### Estimated Vickers hardness and band gap for crystals of space group Cmc2_1: calculated values

Listed below are 11 crystals of space group Cmc2_1 with their estimated Vickers hardness and band gap. All values were calculated with PBEsol in the unnamed code.

| crystal | estimated Vickers hardness (GPa) | band gap (eV) |
|---|---|---|
| In3SbAs2 | 3.50 | 0.0 |
| In3As2P | 4.10 | 0.0 |
| Si2Ge3Sn | 7.06 | 0.1 |
| Ga2BP3 | 10.99 | 1.0 |
| Ga3P2N | 9.58 | 1.5 |
| B3P2N | 29.91 | 1.6 |
| Al3As2P | 6.04 | 1.7 |
| Al3P2N | 8.53 | 1.8 |
| AlGa2N3 | 16.71 | 2.6 |
| Al2GaN3 | 17.31 | 3.3 |
| AlB2N3 | 32.10 | 4.0 |

The estimated Vickers hardness and the band gap broadly rise together: the crystals with a higher estimated Vickers hardness mostly have a larger band gap. An exception is seen with Ga2BP3 and Al3As2P: Ga2BP3 has the higher estimated Vickers hardness (10.99 GPa against 6.04 GPa), yet its band gap (1.0 eV) is smaller than that of Al3As2P (1.7 eV). B3P2N and Al3P2N also depart from the tendency. Of the two, the higher estimated Vickers hardness belongs to B3P2N (29.91 GPa versus 8.53 GPa), whereas the band gap of B3P2N, 1.6 eV, is smaller than the 1.8 eV of Al3P2N. A mean estimated Vickers hardness of 24.33 GPa is found for the 3 crystals that contain boron, compared with 9.10 GPa for the rest. The estimated Vickers hardness is highest for AlB2N3 (32.10 GPa) and lowest for In3SbAs2 (3.50 GPa).